For a first look at crystals that contain scandium, the table shows the transverse speed of sound and longitudinal speed of sound of 13 of them, as calculated with PET-OMAD-S in UPET. The mean atomic mass in the table is not a result of the calculations. It follows directly from the chemical formula.

```
crystal,structure,transverse speed of sound (km/s),longitudinal speed of sound (km/s),mean atomic mass (u)
ScF3,ReO3 type,4.0,7.57,25.49
ScAl4InN6,Cm,4.4,8.25,29.31
YScAl2N4,C2/m,4.8,8.43,30.48
Y2Sc2AlN5,C2/m,4.9,8.17,36.47
ScSi,Cmcm,4.5,7.54,36.52
Sc5GaP6,P4/mmm,3.6,6.53,40.03
Sc3GaC,Pm-3m,4.4,7.03,43.32
ScCo2Si2,I4/mmm,4.1,7.24,43.80
YSc3S4,Pm-3m,3.6,6.54,44.00
Sc4SeS3,Pm-3m,3.6,6.50,44.37
Sc2ZnCd,Heusler,2.4,4.54,66.93
MgSc2AlAg4,P4/nmm,2.1,4.34,71.58
Sc2SbAs,P4/mmm,2.8,4.96,71.65
```

The highest longitudinal speed of sound belongs to YScAl2N4 (8.43 km/s), and the lowest to MgSc2AlAg4 (4.34 km/s). Crystals with a higher longitudinal speed of sound mostly have a higher transverse speed of sound as well. ScF3 and Sc3GaC go against this. With 7.57 km/s, ScF3 has the higher longitudinal speed of sound (for Sc3GaC it is 7.03 km/s), but the transverse speed of sound of ScF3, 4.0 km/s, is lower than that of Sc3GaC, 4.4 km/s. If you take only the 3 crystals that contain nitrogen, their longitudinal speed of sound averages 8.28 km/s, compared with 6.28 km/s for the rest.